We ran PBEsol calculations in Quantum ESPRESSO 7.5 on 11 point defects in crystals that contain iridium and collected their change in volume per atom, substitution energy and density of states near the Fermi level in the table below.

\begin{tabular}{lrrrrr}
\hline
crystal & crystal structure & defect & change in volume (\%) & substitution energy (eV) & DOS within 0.4 eV of the Fermi level (states/eV per atom) \\
\hline
TiIrO4 & Cmmm & Cl-doped, cell of 24 atoms & 3.065 & 2.0 & 0.34 \\
PdIrGe & P4/nmm & Zn-doped, cell of 24 atoms & 0.628 & -0.4 & 0.54 \\
Li3Zr2Ir3B & R3m & S-doped, cell of 36 atoms & 1.393 & -0.2 & 0.50 \\
RhIrO4 & Cmmm & Fe-doped, cell of 24 atoms & -2.002 & -1.1 & 0.51 \\
HfIrRu2O8 & Immm & As-doped, cell of 24 atoms & 5.824 & 5.1 & 0.52 \\
IrO2 & P4\_2/mnm & F-doped, cell of 24 atoms & 1.074 & 0.5 & 0.46 \\
Ti3IrSi4 & Pm & Al-doped, cell of 32 atoms & 0.596 & 0.7 & 0.56 \\
IrRuO4 & Cmmm & P-doped, −1.5\% biaxial strain in the (100) plane, cell of 24 atoms & 3.936 & 3.0 & 0.51 \\
BaIr2B2 & I4/mmm & Cl-doped, cell of 25 atoms & 2.924 & 0.1 & 0.32 \\
CaIr2 & cubic Laves & Ni-doped, cell of 24 atoms & -0.951 & 0.1 & 0.86 \\
Nb3Ir & Pm-3n & W-doped, cell of 32 atoms & -0.385 & 0.5 & 0.77 \\
\hline
\end{tabular}

The substitution energy and the change in volume per atom mostly rise together here, with a few crystals out of step. An exception to watch for is Al-doped Ti3IrSi4. Its substitution energy of 0.7 eV is above the 0.1 eV of Cl-doped BaIr2B2, and still its change in volume per atom (0.596 %) is smaller than that of Cl-doped BaIr2B2 (2.924 %). W-doped Nb3Ir and S-doped Li3Zr2Ir3B likewise do not follow the tendency. Although W-doped Nb3Ir has the higher substitution energy of the two (0.5 eV versus -0.2 eV), W-doped Nb3Ir has a smaller change in volume per atom, with -0.385 % versus 1.393 % for S-doped Li3Zr2Ir3B. No crystal in the table has a substitution energy above that of As-doped HfIrRu2O8 (5.1 eV) or below that of Fe-doped RhIrO4 (-1.1 eV). The mean substitution energy is 1.9 eV among the 5 crystals that contain oxygen and 0.1 eV among the rest.